Antimony-doped crystals: distance to the site's neighbours, substitution energy and change in volume per atom

We calculated the distance to the site's neighbours, substitution energy and change in volume per atom of 15 antimony-doped crystals with PBE, using the unnamed code. The results are summarized in the table.

| crystal | crystal structure | defect | mean distance to neighbours (Å) | substitution energy (eV) | change in volume (%) |
|---|---|---|---|---|---|
| La5Pb3 | P6_3/mcm | Sb-doped, cell of 32 atoms | 3.5937 | −1.153 | −0.68 |
| Li2MgBi | P4/mmm | Sb-doped, cell of 32 atoms | 3.0601 | −0.295 | −0.90 |
| LaIrGe3 | I4mm | Sb-doped, cell of 25 atoms | 2.5656 | 0.455 | 1.96 |
| InBTeF4 | F-43m | Sb-doped, cell of 28 atoms | 3.1820 | 0.534 | 2.65 |
| Cu2GeSe3 | Imm2 | Sb-doped, cell of 30 atoms | 2.7302 | 0.624 | 1.75 |
| SiGe | P1 | Sb-doped, cell of 48 atoms | 2.6091 | 0.907 | 1.39 |
| Cd5Hg2Te6Se | Imm2 | Sb-doped, cell of 28 atoms | 2.7890 | 1.394 | −0.23 |
| AlInHgSe2S2 | C2 | Sb-doped, cell of 35 atoms | 2.7530 | 1.479 | 1.93 |
| NiPtIr2Si4 | Pm | Sb-doped, cell of 32 atoms | 2.6820 | 1.675 | 2.23 |
| BeCdTeSe | P3m1 | Sb-doped, cell of 36 atoms | 2.5622 | 1.705 | −0.28 |
| NiSi2 | fluorite | Sb-doped, cell of 24 atoms | 2.4877 | 1.723 | 4.42 |
| CoNi3Si8 | Pmmm | Sb-doped, cell of 24 atoms | 2.4808 | 1.928 | 4.57 |
| MoSiC2 | P6_3mc | Sb-doped, cell of 32 atoms | 2.1286 | 2.885 | 2.60 |
| TaNbC2 | P-6m2 | Sb-doped, cell of 32 atoms | 2.2083 | 5.439 | 1.29 |
| ScN | P6_3/mmc | Sb-doped, cell of 32 atoms | 2.5421 | 7.312 | 7.11 |

As a rule, the substitution energy is lower where the distance to the site's neighbours is larger, though the trend is not strict. For Sb-doped Cd5Hg2Te6Se and Sb-doped LaIrGe3, the relation is reversed. The distance to the site's neighbours of Sb-doped Cd5Hg2Te6Se is larger (2.7890 Å against 2.5656 Å), but its substitution energy is higher (1.394 eV against 0.455 eV). A similar distance to the site's neighbours does not mean a similar substitution energy. For Sb-doped LaIrGe3 and Sb-doped ScN, the distance to the site's neighbours is 2.5656 Å and 2.5421 Å, while the substitution energy is 0.455 eV and 7.312 eV. The highest substitution energy in the table belongs to Sb-doped ScN, at 7.312 eV, and the lowest to Sb-doped La5Pb3, at −1.153 eV. Each defect is neutral, and its energy is computed for atoms exchanged with the pure elements.